For each of 13 films with (110) faces, the table shows the ionisation energy and minimum direct gap. These are calculated values (r2SCAN, VASP). The geometries used here had been relaxed with LDA first.

| crystal | crystal structure | film | ionisation energy (eV) | minimum direct gap (eV) |
|---|---|---|---|---|
| SrO(110) | rock salt | 5.4 Å | 2.87 | 1.5 |
| SnPb2TeSe2(110) | I4/mmm | 9.2 Å | 3.99 | 0.4 |
| In5Bi2Sb3(110) | – | 11 Å, Bi at the surface | 4.31 | 0.9 |
| PbSe(110) | rock salt | 10.7 Å | 4.47 | 0.2 |
| In5Sb3P2(110) | – | 11 Å, P at the surface | 4.92 | 0.6 |
| ZrHfO4(110) | I4_1/a | 5.3 Å | 5.27 | 3.3 |
| SiC(110) | zinc blende | 9.2 Å, H-capped | 5.31 | 2.4 |
| B5As2P3(110) | – | 8 Å, As at the surface | 5.41 | 1.7 |
| InAlN2(110) | I-42d | 9.9 Å | 5.45 | 1.7 |
| CdO(110) | zinc blende | 3.5 Å | 5.83 | 1.2 |
| CsTl2Cl3(110) | – | 8 Å, Tl at the surface | 6.33 | 3.3 |
| HfO2(110) | rutile | 13.5 Å | 7.66 | 4.5 |
| SiO2(110) | C222_1 | 4.3 Å | 8.77 | 6.4 |

SiO2(110) has the highest ionisation energy in the table, at 8.77 eV. SrO(110) has the lowest ionisation energy, at 2.87 eV. On the whole, the minimum direct gap and the ionisation energy rise together, though not in every case. ZrHfO4(110) and CdO(110) go against this. ZrHfO4(110) has the larger minimum direct gap (3.3 eV against 1.2 eV), yet its ionisation energy is lower (5.27 eV against 5.83 eV).